This table contains elastic constant C11, elastic constant C33, mean nearest-neighbour distance and transverse speed of sound of 8 crystals of space group P-4m2, computed at the GFN1-xTB level with tblite 0.8.0.

\begin{tabular}{lrrrr}
\hline
crystal & C11 (GPa) & C33 (GPa) & mean nearest-neighbour distance (Å) & transverse speed of sound (km/s) \\
\hline
SiGeSn2 & 83 & 84.0 & 2.619 & 1.8 \\
Ga3InAs4 & 98 & 83.7 & 2.490 & 2.1 \\
AlIn3P4 & 109 & 88.7 & 2.509 & 2.5 \\
AlGaIn2P4 & 120 & 96.9 & 2.447 & 2.8 \\
Al3AsP2 & 124 & 99.7 & 2.395 & 3.5 \\
SiGe3 & 125 & 108.1 & 2.480 & 2.9 \\
Be4Te3Se & 176 & 142.2 & 2.353 & 3.4 \\
SiGeC6 & 576 & 614.2 & 1.705 & 7.0 \\
\hline
\end{tabular}

In general, the elastic constant C11 is higher where the transverse speed of sound is higher. One exception is given by Al3AsP2 and SiGe3, with values of transverse speed of sound of 3.5 km/s and 2.9 km/s and values of elastic constant C11 of 124 GPa and 125 GPa. Here the crystal with the higher transverse speed of sound, Al3AsP2, has the lower elastic constant C11. Of the listed crystals, SiGeC6 has the highest transverse speed of sound, at 7.0 km/s, and SiGeSn2 the lowest, at 1.8 km/s.